**Calculated electron affinity, net spin moment per atom and mean nearest-neighbour distance of single layers**

Using PBEsol in VASP 6.6.1, electron affinity, net spin moment per atom and mean nearest-neighbour distance were calculated for 7 single layers, and the table gives the results.

\begin{tabular}{lrrr}
\hline
crystal & electron affinity (eV) & net moment per atom (μB) & mean nearest-neighbour distance (Å) \\
\hline
MnCdBr4 & 4.42 & 0.833 & 2.684 \\
NiI2 & 4.90 & 0.667 & 2.681 \\
MnBiSbS4 & 4.64 & 0.714 & 2.625 \\
CrGeTe3 & 4.68 & 0.600 & 2.584 \\
CoBr2 & 5.86 & 0.989 & 2.526 \\
CrGaBr6 & 4.80 & 0.375 & 2.485 \\
ScFeCl6 & 6.63 & 0.625 & 2.389 \\
\hline
\end{tabular}

A tendency is clear: where the electron affinity is larger, the mean nearest-neighbour distance is mostly smaller. Against the trend, the mean nearest-neighbour distance of NiI2 (2.681 Å) is larger than that of CrGeTe3 (2.584 Å), even though the electron affinity of NiI2 is larger, 4.90 eV against 4.68 eV.